**The band gap, ionisation energy and electron affinity of sheets that contain tellurium from calculations**

The table lists the band gap, ionisation energy and electron affinity of 8 sheets that contain tellurium. We calculate all values with optB86b-vdW in VASP. The crystal structures come from an earlier relaxation with PBE+D3(BJ).

```
crystal             form  band gap (eV)  ionisation energy (eV)  electron affinity (eV)
BiSbTeSe2   single layer          0.909                    5.73                   4.823
InTe            2 layers          0.957                    5.19                   4.234
Bi2Te3          2 layers          0.544                    5.12                   4.576
W2TeSe3         2 layers          1.001                    4.62                   3.622
BiAsTe2Se   single layer          0.740                    5.29                   4.554
Sb2Te3      single layer          0.779                    4.92                   4.144
BiSbTe2Se       2 layers          0.405                    5.04                   4.633
Bi4Te2Se3S      2 layers          0.401                    5.40                   5.003
```

Most crystals follow one pattern here: the higher the ionisation energy, the larger the electron affinity. InTe does not follow this trend. Its ionisation energy is higher than that of BiSbTe2Se (5.19 eV against 5.04 eV), but its electron affinity is smaller (4.234 eV against 4.633 eV). The 5 crystals that contain bismuth have a mean electron affinity of 4.718 eV, while the others average 4.000 eV.